### Crystals of space group Pna2_1, calculated lattice parameter b and lattice parameter c

Listed: 8 crystals of space group Pna2_1, with their lattice parameter b and lattice parameter c from PBE+D3(BJ) calculations in SIESTA.

| crystal | b (Å) | c (Å) |
|---|---|---|
| MgSiN2 | 6.5034 | 5.001 |
| ZnSiN2 | 6.2631 | 5.031 |
| MgGeN2 | 6.6683 | 5.214 |
| ZnGeN2 | 6.4738 | 5.223 |
| RbAlO2 | 7.9794 | 5.554 |
| MgSiP2 | 8.0483 | 6.319 |
| MgSiAs2 | 8.3441 | 6.597 |
| MgSiSb2 | 8.9863 | 7.208 |

Crystals with a larger lattice parameter c mostly have a larger lattice parameter b as well. ZnSiN2 and MgSiN2 go against this. ZnSiN2 has the larger lattice parameter c (5.031 Å against 5.001 Å), yet its lattice parameter b is smaller: 6.2631 Å against 6.5034 Å.